This table gives calculated maximum zone-centre phonon frequency without LO shift, bulk modulus and Poisson's ratio for 9 crystals of space group P2. The method is MACE-MPA-0, and the calculations were done in MACE.

| crystal | max. phonon at Γ, no LO shift (cm⁻¹) | bulk modulus (GPa) | Poisson's ratio |
|---|---|---|---|
| ZrWSi4 | 390.33 | 196.8 | 0.252 |
| Zn2TeSe | 201.45 | 58.3 | 0.302 |
| MgZrTa2O8 | 810.31 | 154.6 | 0.315 |
| HfTaMoSi6 | 373.73 | 215.7 | 0.252 |
| ScNb2InO8 | 774.68 | 156.4 | 0.333 |
| HfTaNbSi6 | 366.97 | 211.7 | 0.257 |
| Cu2AgPt | 212.39 | 143.1 | 0.359 |
| LuTa2AlO8 | 799.36 | 181.7 | 0.344 |
| ZrMoSi4 | 377.06 | 193.1 | 0.264 |

The mean Poisson's ratio is 0.256 for the 4 crystals that contain silicon and 0.331 for all others. Where the Poisson's ratio is higher, the bulk modulus is mostly lower. Not every crystal fits. LuTa2AlO8 has the higher Poisson's ratio (0.344, against 0.302 for Zn2TeSe) but the higher bulk modulus (181.7 GPa, against 58.3 GPa).